Each row is one of 8 crystals of space group I4/mmm that contain gold, with its calculated density, volume per atom and Fermi velocity. The method was r2SCAN+rVV10, and the program was VASP 6.6.1.

```
crystal  density (g/cm³)  volume per atom (Å³)  mean Fermi velocity (×10⁵ m/s)
AuPt2              20.44                  15.9                            3.74
TaAu2              18.51                  17.2                            4.21
NbAu2              15.57                  17.3                            3.91
Au                 18.66                  17.5                           14.61
HfAu2              17.51                  18.1                            3.26
ZrAu2              14.46                  18.6                            2.60
Hf2Au              15.32                  20.0                            5.55
YAu2               12.96                  20.6                            6.91
```

Across these rows, Fermi velocity and volume per atom vary without a clear pattern.